Crystals of space group I-4m2: volume per atom and density

The table that follows gathers 8 crystals of space group I-4m2 together with their volume per atom and density. The values are not measured but calculated, with MACE-MPA-0+D3(BJ) as implemented in MACE. I have included the mean atomic mass for reference. It is taken from the formula, not computed.

\begin{tabular}{lrrr}
\hline
crystal & volume per atom (Å³) & density (g/cm³) & mean atomic mass (u) \\
\hline
ZrHf2SiO8 & 12.1 & 6.885 & 50.36 \\
HfSiGeSnO8 & 11.4 & 6.380 & 43.83 \\
HfSi2GeO8 & 10.1 & 5.962 & 36.27 \\
YSc2InN4 & 12.4 & 5.854 & 43.71 \\
GaIn2As3 & 26.8 & 5.411 & 87.35 \\
Ga2InAs3 & 24.8 & 5.346 & 79.84 \\
Be4CdSe5 & 18.9 & 4.762 & 54.33 \\
Al3Sb2As & 26.6 & 4.152 & 66.56 \\
\hline
\end{tabular}

No crystal in the table exceeds GaIn2As3 in volume per atom (26.8 Å³), and none falls below HfSi2GeO8 (10.1 Å³). I find that volume per atom and mean atomic mass tend to rise together: where the volume per atom is larger, the mean atomic mass is usually higher as well. Consider YSc2InN4 and ZrHf2SiO8. The volume per atom is 12.4 Å³ for YSc2InN4 and 12.1 Å³ for ZrHf2SiO8, so YSc2InN4 has the larger volume per atom. Its mean atomic mass, however, is lower: 43.71 u, as against 50.36 u. With a volume per atom of 26.8 Å³, GaIn2As3 is very close to Al3Sb2As at 26.6 Å³. The mean atomic mass, on the other hand, is 87.35 u for GaIn2As3 and 66.56 u for Al3Sb2As. Averaged over the 3 crystals that contain arsenic, the volume per atom is 26.1 Å³. For the remaining crystals the mean is 13.0 Å³.